A comparison of elastic constant C12, Young's modulus and elastic constant C33 among crystals of space group P3m1

The entries of the following table give the elastic constant C12, Young's modulus and elastic constant C33 of 7 crystals of space group P3m1, as computed with PBEsol in the unnamed plane-wave code.

| crystal | C12 (GPa) | Young's modulus (GPa) | C33 (GPa) |
|---|---|---|---|
| In6Sb3As2P | 32.72 | 60.89 | 93.0 |
| ZnHgS2 | 51.05 | 60.42 | 126.2 |
| AlInP2 | 53.97 | 95.39 | 153.1 |
| MgZrN2 | 123.33 | 174.66 | 342.7 |
| Y3Sc2InN6 | 105.09 | 290.57 | 354.9 |
| Al3NiIrRu | 150.25 | 234.66 | 395.2 |
| Ta2Nb3MoC6 | 165.55 | 544.93 | 568.0 |

In these crystals, a higher elastic constant C12 generally goes along with a higher elastic constant C33. Comparing MgZrN2 with Y3Sc2InN6 shows a departure from the tendency: MgZrN2 has the higher elastic constant C12 (123.33 GPa versus 105.09 GPa) but the lower elastic constant C33 (342.7 GPa versus 354.9 GPa).